# Gap between filled and empty levels, change in volume per atom and distance to the site's neighbours of point defects in crystals that contain oxygen

This section reports calculated values of the gap between filled and empty levels, change in volume per atom and distance to the site's neighbours for 7 point defects in crystals that contain oxygen. All calculations were carried out in the unnamed plane-wave code at the PBEsol level.

| crystal | crystal structure | defect | gap between filled and empty levels (eV) | change in volume (%) | mean distance to neighbours (Å) |
|---|---|---|---|---|---|
| PbO2 | Pa-3 | Cl-doped, cell of 24 atoms | 0.000 | 4.89 | 2.6068 |
| ZnSnO3 | R-3 | Nb-doped, cell of 40 atoms | 0.000 | 0.73 | 2.0144 |
| TaGa2SbO8 | Cmmm | Ge-doped, cell of 48 atoms | 0.000 | 0.18 | 1.9270 |
| Cs4AgAu3O4 | Fmm2 | Pb-doped, cell of 36 atoms | 0.110 | 2.08 | 2.2138 |
| InAgO2 | R-3m | Ga-doped, cell of 28 atoms | 0.285 | -2.86 | 2.0202 |
| MgO | rock salt | Pt-doped, cell of 54 atoms | 0.833 | 1.38 | 2.2368 |
| BaTiO3 | R3m | 11.1% Si | 2.339 | 0.55 | 1.9840 |

Within this set, the change in volume per atom shows no evident dependence on the gap between filled and empty levels.